Calculated defect formation energy and maximum shift of a host atom for point defects in crystals that contain nitrogen

Here 7 point defects in crystals that contain nitrogen appear with their defect formation energy and maximum shift of a host atom, each computed with r2SCAN using VASP.

```json
[
  {"crystal": "CaLiN", "crystal structure": "Pnma", "defect": "Ca vacancy, cell of 23 atoms", "defect formation energy (eV)": 4.5, "max. shift of a host atom (Å)": 2.30},
  {"crystal": "Al2InPN2", "crystal structure": "P3m1", "defect": "P-on-N antisite (next to 1 Al), cell of 24 atoms", "defect formation energy (eV)": 1.9, "max. shift of a host atom (Å)": 0.52},
  {"crystal": "ZrNbCN", "crystal structure": "P4/mmm", "defect": "O interstitial, cell of 33 atoms", "defect formation energy (eV)": 0.7, "max. shift of a host atom (Å)": 0.30},
  {"crystal": "Zr3TiN4", "crystal structure": "Pm-3m", "defect": "Ti vacancy, cell of 31 atoms", "defect formation energy (eV)": 1.9, "max. shift of a host atom (Å)": 0.15},
  {"crystal": "TiMoN2", "crystal structure": "P-3m1", "defect": "Ti-on-Mo antisite, cell of 36 atoms", "defect formation energy (eV)": -2.1, "max. shift of a host atom (Å)": 0.05},
  {"crystal": "TiNb2MoN4", "crystal structure": "P3m1", "defect": "Mo-on-Nb antisite (site 2 of 2), cell of 32 atoms", "defect formation energy (eV)": 1.2, "max. shift of a host atom (Å)": 0.02},
  {"crystal": "Ta5NbN6", "crystal structure": "Pmm2", "defect": "Nb-on-Ta antisite (site 1 of 3), cell of 24 atoms", "defect formation energy (eV)": -0.1, "max. shift of a host atom (Å)": 0.01}
]
```

The defect formation energy peaks at 4.5 eV for the Ca vacancy in CaLiN and bottoms out at -2.1 eV for the Ti-on-Mo antisite in TiMoN2. In most pairs of crystals, the one with the larger maximum shift of a host atom also has the higher defect formation energy. The O interstitial in ZrNbCN breaks the pattern relative to the Ti vacancy in Zr3TiN4. Its maximum shift of a host atom is larger (0.30 Å against 0.15 Å), and still its defect formation energy is lower (0.7 eV against 1.9 eV).